## Point defects in crystals that contain oxygen and their maximum shift of a host atom and outward shift of the neighbours

For 14 point defects in crystals that contain oxygen, the table gives the maximum shift of a host atom and outward shift of the neighbours. These values come from calculations with PBE, carried out in Quantum ESPRESSO.

```
crystal     crystal structure                                             defect  max. shift of a host atom (Å)  mean outward shift of neighbours (Å)
Ga4GeO8                  C2/m  Ge-on-Ga antisite (4-fold site), cell of 26 atoms                           0.07                                 −0.05
HfSnO4                   Cmmm                Sn-on-Hf antisite, cell of 24 atoms                           0.01                                  0.00
Ta3NbO10                   Pm         O vacancy (site 3 of 10), cell of 27 atoms                           0.18                                  0.01
ReWO6                  P4/mmm                       Re vacancy, cell of 31 atoms                           0.23                                  0.07
Re2MoO9                  Cmmm          O vacancy (site 3 of 4), cell of 23 atoms                           0.10                                  0.10
ZnGeO3                    R-3                Zn-on-Ge antisite, cell of 40 atoms                           0.15                                  0.11
LiTaO3                    R3c                       Li vacancy, cell of 39 atoms                           0.15                                  0.11
LiNbO3                    R3c                       Li vacancy, cell of 39 atoms                           0.15                                  0.11
MnAs2O6                 P-31m                       As vacancy, cell of 26 atoms                           0.50                                  0.12
BiSbAs2O10                P-1                Sb-on-As antisite, cell of 28 atoms                           0.19                                  0.16
TiIrO4                   Pmmm         Ir vacancy (site 2 of 2), cell of 23 atoms                           0.25                                  0.18
CaZrNb2O8                  C2         Nb vacancy (site 1 of 2), cell of 23 atoms                           0.43                                  0.22
BiFeO3                    R3c                       Bi vacancy, cell of 29 atoms                           0.37                                  0.25
Li2TaNbO6                  R3                       Ta vacancy, cell of 39 atoms                           0.68                                  0.30
```

No crystal in the table exceeds the Ta vacancy in Li2TaNbO6 in outward shift of the neighbours, which reaches 0.30 Å there, and none falls below the Ge-on-Ga antisite in Ga4GeO8, at −0.05 Å. The outward shift of the neighbours and the maximum shift of a host atom tend to move together. A larger outward shift of the neighbours usually comes with a larger maximum shift of a host atom, but not in every case.

One exception is the Zn-on-Ge antisite in ZnGeO3 compared with the Re vacancy in ReWO6. Although the outward shift of the neighbours of the Zn-on-Ge antisite in ZnGeO3 is larger, at 0.11 Å against 0.07 Å, its maximum shift of a host atom of 0.15 Å is smaller than the 0.23 Å of the Re vacancy in ReWO6. We see the same kind of departure with the O vacancy in Re2MoO9 and the O vacancy in Ta3NbO10. Here the outward shift of the neighbours is larger for the O vacancy in Re2MoO9 (0.10 Å) than for the O vacancy in Ta3NbO10 (0.01 Å), and still the maximum shift of a host atom of the O vacancy in Re2MoO9 is smaller, at 0.10 Å as opposed to 0.18 Å for the O vacancy in Ta3NbO10.